# Crystals of four elements: calculated maximum zone-centre phonon frequency without LO shift and volume per atom

Here you find 12 crystals of four elements with their maximum zone-centre phonon frequency without LO shift and volume per atom, each calculated with PBE in the unnamed code.

```
crystal,structure,"max. phonon at Γ, no LO shift (cm⁻¹)",volume per atom (Å³)
Cd3Sn3Se5S,P3m1,209,32.91
GaSbTeS2,Imm2,323,32.31
CsLiAuCl3,Ama2,438,31.41
CaCuGeSe3,P-6,252,24.00
Al2GaAs2P,Imm2,414,22.62
MgScTlAg,F-43m,199,21.12
TaNb2AsO10,Amm2,962,16.33
AlGaPN,P3m1,682,15.69
Sr2NbPbO6,P4/mmm,699,15.18
La2ScFeO6,R-3,650,12.99
ScGaIn2O6,P-6m2,622,12.58
KLaTi2O6,Fm-3m,805,12.13
```

- Cd3Sn3Se5S has the largest volume per atom in the table, 32.91 Å³, and KLaTi2O6 has the smallest, 12.13 Å³.
- In general, a larger volume per atom goes with a lower maximum zone-centre phonon frequency without LO shift in this table.
- The tendency breaks for TaNb2AsO10 and ScGaIn2O6. With 16.33 Å³ against 12.58 Å³, the volume per atom of TaNb2AsO10 is larger, yet its maximum zone-centre phonon frequency without LO shift (962 cm⁻¹) is higher than that of ScGaIn2O6 (622 cm⁻¹).

Volumes from PBE tend to come out a little too large, which makes the densities a little too low.